# Maximum atomic spin moment, formation energy and volume per atom of crystals of space group Pnma that contain oxygen

The following table gives calculated values of maximum atomic spin moment, formation energy and volume per atom for 11 crystals of space group Pnma that contain oxygen. All calculations used PBE+U and were run in VASP 6.6.1.

| crystal | max. spin moment of an atom (μB) | formation energy (eV/atom) | volume per atom (Å³) |
|---|---|---|---|
| CaCrO3 | 2.1 | −2.629 | 10.9 |
| LaVO3 | 1.8 | −3.284 | 12.6 |
| SrScCrO4 | 2.8 | −2.905 | 16.8 |
| GdSeClO3 | 6.8 | −2.464 | 20.0 |
| CrIn2O3 | 3.0 | −1.697 | 14.1 |
| LuCoO3 | 0.0 | −2.700 | 10.1 |
| LiNiCuO2 | 1.3 | −1.044 | 10.5 |
| CsMnAsO4 | 4.6 | −2.023 | 21.1 |
| LiCrAsO4 | 3.7 | −2.012 | 11.6 |
| LiMnCO4 | 3.9 | −2.082 | 11.9 |
| MgMnGeO4 | 4.6 | −2.429 | 12.0 |

As a rule, though not without exception, a crystal with a larger volume per atom also has a larger maximum atomic spin moment. An exception: LaVO3 has a larger volume per atom than LiCrAsO4 (12.6 Å³ and 11.6 Å³), but the maximum atomic spin moment of LaVO3, 1.8 μB, is smaller than that of LiCrAsO4, 3.7 μB.

Of the crystals in the table, 3 contain manganese. Their mean maximum atomic spin moment is 4.4 μB, against 2.7 μB for the others. The maximum atomic spin moment ranges from 0.0 μB for LuCoO3 to 6.8 μB for GdSeClO3.